The values in the table were obtained from PBE calculations in VASP and cover the maximum atomic spin moment and density of states near the Fermi level of 7 crystals of space group R-3m. The geometries came from an earlier relaxation with PBEsol.

| crystal | max. spin moment of an atom (μB) | DOS within 0.2 eV of the Fermi level (states/eV per atom) |
|---|---|---|
| Ni3Pd4 | 0.882 | 1.6 |
| NiPt | 0.765 | 1.4 |
| Co3Ru4 | 0.949 | 1.4 |
| MnFeCo3Ni3 | 2.748 | 1.1 |
| MnFeCo3Pt3 | 3.074 | 1.0 |
| MnFeCo3Pd3 | 3.384 | 1.0 |
| Mn2Co3S2 | 3.545 | 0.8 |

Crystals with a higher density of states near the Fermi level mostly had a smaller maximum atomic spin moment. Ni3Pd4 did not follow this tendency. Its density of states near the Fermi level was higher than that of NiPt (1.6 states/eV per atom against 1.4 states/eV per atom), yet its maximum atomic spin moment was larger, at 0.882 μB against 0.765 μB. The maximum atomic spin moment ranged from 0.765 μB for NiPt to 3.545 μB for Mn2Co3S2, so these two crystals had the smallest and the largest maximum atomic spin moment in the set.